Calculated bulk modulus and density of states near the Fermi level for crystals of three elements

Using CP2K with PBE, we obtained the bulk modulus and density of states near the Fermi level of 6 crystals of three elements, listed in the table below.

```
crystal          structure  bulk modulus (GPa)  DOS within 0.2 eV of the Fermi level (states/eV per atom)
SiSn2Pb7               R3m                29.2                                                       0.25
AuSn2Sb              P-3m1                56.1                                                       0.47
NbSeF2              P4/mmm                91.0                                                       0.53
TiVGe4                F222               112.6                                                       0.47
CoPd2Si6            I4/mmm               135.2                                                       0.25
NbPbO3    cubic perovskite               177.4                                                       0.39
```

Sorting the crystals by density of states near the Fermi level gives no recognizable pattern in the bulk modulus.